# Computed density, mean nearest-neighbour distance and minimum direct gap, crystals of space group P2/m

The table below lists the density, mean nearest-neighbour distance and minimum direct gap of 12 crystals of space group P2/m, which we calculate with LDA in VASP 6.6.1. Expect slightly too small volumes from LDA, and therefore slightly too high densities. Calculations of this kind do not show whether all of these crystals can be made, and some of them exist only on paper.

| crystal | density (g/cm³) | mean nearest-neighbour distance (Å) | minimum direct gap (eV) |
|---|---|---|---|
| HfPtS4 | 7.26 | 2.4216 | 0.79 |
| GaInCu2O4 | 6.55 | 1.8716 | 0.81 |
| HfSi3O8 | 6.16 | 1.8034 | 1.70 |
| AlInCu2O4 | 6.05 | 1.8637 | 1.36 |
| HfTi3O8 | 5.88 | 1.9531 | 1.99 |
| FeRuS4 | 5.70 | 2.2241 | 1.02 |
| Mg4ZnCdO6 | 5.28 | 2.0924 | 2.76 |
| Si3GeO8 | 4.85 | 1.7841 | 3.98 |
| InCdS2Cl | 4.81 | 2.5328 | 0.75 |
| CuSbCl4 | 4.06 | 2.4627 | 1.05 |
| ScCdS2Cl | 4.02 | 2.5241 | 0.98 |
| Si3Ge | 3.20 | 2.3497 | 0.49 |

At the top of the range for mean nearest-neighbour distance stands InCdS2Cl with 2.5328 Å. At the bottom stands Si3GeO8 with 1.7841 Å. As a rule, where the minimum direct gap is larger, the mean nearest-neighbour distance is smaller. The tendency does not hold for Mg4ZnCdO6 and AlInCu2O4. With 2.76 eV against 1.36 eV, Mg4ZnCdO6 has the larger minimum direct gap, yet its mean nearest-neighbour distance (2.0924 Å) is larger than that of AlInCu2O4 (1.8637 Å).